A comparison of maximum instantaneous d-shell moment and Sommerfeld coefficient across crystals of space group P-6m2

For this report I calculated the maximum instantaneous d-shell moment and Sommerfeld coefficient of 19 crystals of space group P-6m2, using PBEsol+DMFT in w2dynamics 1.1.5 on the bands of Quantum ESPRESSO 7.5, and the results are gathered in the table below. The crystal structures had already been relaxed with r2SCAN before these calculations were done. The calculations assume a paramagnet at 600 K.

| crystal | max. instantaneous moment of a d shell (μB) | Sommerfeld coefficient γ (mJ/(K²·mol of atoms)) |
|---|---|---|
| Pd3Pt | 0.73 | 6.305 |
| GaRu3Ge2 | 1.53 | 6.025 |
| CoCu7 | 1.65 | 4.450 |
| Ta2VRu2N5 | 1.68 | 2.760 |
| Nb2P3 | 1.72 | 2.037 |
| W2Mo3N5 | 1.72 | 1.425 |
| Sr2NiCuAs2 | 0.95 | 1.394 |
| W3MoN4 | 1.71 | 1.270 |
| NbRuGe | 1.73 | 1.254 |
| Ta3MoN4 | 1.66 | 1.191 |
| Ir3Ru3W2 | 1.53 | 1.125 |
| Zr2Ta2VN5 | 1.70 | 1.092 |
| TaAlMoC | 1.75 | 0.964 |
| Sr2NiCuP2 | 0.95 | 0.929 |
| ZrNbN2 | 1.57 | 0.844 |
| TiTaAlC | 1.55 | 0.821 |
| Ta7NbN8 | 1.57 | 0.461 |
| Mg2CrMoN4 | 1.87 | 0.277 |
| Ta2Nb2VN5 | 1.69 | 0.131 |

The maximum instantaneous d-shell moment ranges from 0.73 μB for Pd3Pt up to 1.87 μB for Mg2CrMoN4. Knowing the maximum instantaneous d-shell moment of a crystal in this table does not say much about its Sommerfeld coefficient.